Below are 7 crystals that contain oxygen with their effective hole mass and mean nearest-neighbour distance. The values come from calculations with vdW-DF3-opt1, run in Quantum ESPRESSO 7.5.

```
crystal     structure  hole mass (mₑ)  mean nearest-neighbour distance (Å)
Ba3HfSn2O9      P-3m1            1.10                                 2.24
Ba3ZrSn2O9      P-3m1            1.12                                 2.24
HfO2             Pbca            1.70                                 2.05
WO3            P4/ncc            1.81                                 1.84
AlGaIn2O6       P-6m2            1.81                                 1.97
Nb2O5            C2/m            1.91                                 1.87
SrPtTeO6         P312            2.43                                 2.04
```

At 2.43 mₑ, the effective hole mass of SrPtTeO6 is the largest here. The effective hole mass of Ba3HfSn2O9, 1.10 mₑ, is the smallest. The mean nearest-neighbour distance and the effective hole mass tend to run opposite. A larger mean nearest-neighbour distance usually comes with a smaller effective hole mass. An exception is SrPtTeO6. It has a larger mean nearest-neighbour distance than WO3 (2.04 Å and 1.84 Å), yet a larger effective hole mass (2.43 mₑ and 1.81 mₑ).